## Transverse speed of sound, elastic constant C11 and elastic constant C12 of crystals of three elements

The following table contains calculated values of transverse speed of sound, elastic constant C11 and elastic constant C12 for 19 crystals of three elements. The calculations were carried out in UPET 0.3.1 with PET-MAD-S 1.6+D3(BJ).

| crystal | transverse speed of sound (km/s) | C11 (GPa) | C12 (GPa) |
|---|---|---|---|
| NaLiSe (P4/nmm) | 2.647 | 57.32 | 20 |
| Ca4CI4 (I4/mmm) | 2.291 | 60.46 | 26 |
| Mg3Te2S (I-4m2) | 2.170 | 69.95 | 23 |
| KHgSb (P6_3/mmc) | 1.717 | 80.87 | 27 |
| Ga2InSb3 (P3m1) | 2.149 | 85.42 | 31 |
| In2SbP (R3m) | 2.105 | 88.60 | 37 |
| In2SbP (P-4m2) | 2.120 | 92.22 | 27 |
| Al2SbAs (P-4m2) | 2.876 | 110.02 | 24 |
| Al5As3P2 (I-4m2) | 3.647 | 140.59 | 27 |
| YInN2 (R3m) | 2.523 | 191.71 | 92 |
| Hf3Si3N8 (P-6) | 2.685 | 198.74 | 131 |
| Al2PN (P3m1) | 4.759 | 202.36 | 69 |
| GaBP2 (R3m) | 4.654 | 216.78 | 52 |
| Mg3WO6 (R-3) | 3.651 | 255.01 | 98 |
| VAlC2 (R3m) | 4.290 | 292.75 | 138 |
| ScInO3 (R32) | 3.690 | 308.74 | 161 |
| MgSnO3 (R-3) | 3.959 | 312.94 | 131 |
| AgPO3 (Fd-3m) | 3.947 | 329.46 | 175 |
| Al5GaN6 (P31m) | 5.717 | 381.50 | 125 |

A higher elastic constant C12 mostly goes with a higher elastic constant C11 in this table, but not in every case. An exception to this tendency is formed by KHgSb and Al2SbAs. The elastic constant C12 of KHgSb is higher (27 GPa against 24 GPa), yet its elastic constant C11 (80.87 GPa) is lower than that of Al2SbAs (110.02 GPa).